**Elastic constant C13, bulk modulus, elastic constant C11 and elastic constant C33, crystals of space group P3m1**

Listed below are 8 crystals of space group P3m1. Their elastic constant C13, bulk modulus, elastic constant C11 and elastic constant C33 were calculated in LAMMPS with Stillinger-Weber.

| crystal | C13 (GPa) | bulk modulus (GPa) | C11 (GPa) | C33 (GPa) |
|---|---|---|---|---|
| Cd4Hg4Te7Se | 29.5 | 43.65 | 68.9 | 72.20 |
| Zn3Cd2HgTe6 | 31.5 | 48.39 | 81.3 | 73.26 |
| Cd4HgS5 | 34.1 | 62.50 | 115.0 | 119.98 |
| Zn5HgTe6 | 34.6 | 49.78 | 78.2 | 76.96 |
| ZnCd3SeS3 | 34.7 | 64.65 | 120.3 | 125.60 |
| Zn5CdSe6 | 39.0 | 62.57 | 109.3 | 98.70 |
| ZnHg3Te2S2 | 42.0 | 55.45 | 77.0 | 91.91 |
| Zn3Hg3TeS5 | 61.5 | 87.85 | 139.4 | 123.72 |

Where elastic constant C33 is higher, bulk modulus is mostly higher as well. Cd4HgS5 and Zn5CdSe6 go against this. Cd4HgS5 has the higher elastic constant C33 (119.98 GPa against 98.70 GPa) but a lower bulk modulus (62.50 GPa against 62.57 GPa). Similar elastic constant C33, different bulk modulus: ZnCd3SeS3 has 125.60 GPa and 64.65 GPa, Zn3Hg3TeS5 has 123.72 GPa and 87.85 GPa. The highest bulk modulus belongs to Zn3Hg3TeS5 at 87.85 GPa, the lowest bulk modulus to Cd4Hg4Te7Se at 43.65 GPa. The 4 crystals that contain sulfur have a mean bulk modulus of 67.61 GPa, the others 51.10 GPa.